The following values of volume per atom and density were obtained from revPBE calculations in the unnamed code for 12 crystals of space group P6_3/mmc.

```
crystal  volume per atom (Å³)  density (g/cm³)
Cs                     129.10              1.7
Y                       33.61              4.4
Sb                      27.88              7.3
Cd                      23.90              7.8
Mg                      23.63              1.7
Se                      23.30              5.6
Hf                      23.13             12.8
Pd                      15.71             11.3
Re                      15.06             20.5
Rh                      14.28             12.0
Ru                      13.98             12.0
Mn                      10.88              8.4
```

- Among these crystals, the volume per atom of Cs is the largest, at 129.10 Å³. That of Mn is the smallest, at 10.88 Å³.
- The table shows a tendency for the density to be lower in crystals whose volume per atom is larger.
- One exception concerns Hf and Mn. The volume per atom is larger for Hf (23.13 Å³) than for Mn (10.88 Å³), while the density of Hf, at 12.8 g/cm³, is higher than that of Mn, at 8.4 g/cm³.
- The greater density of Hf compared with Mn arises because its atoms are heavier on average (178.5 u against 54.9 u). This outweighs its larger volume per atom, as density is the mean atomic mass divided by the volume per atom.
- A further exception is Sb. Its volume per atom of 27.88 Å³ is larger than the 23.63 Å³ of Mg, yet its density, 7.3 g/cm³, is higher than that of Mg (1.7 g/cm³).
- Although Sb has the larger volume per atom, it is the denser of the two. The reason is that its atoms are heavier on average, 121.8 u against 24.3 u for Mg, and density is the mean atomic mass divided by the volume per atom.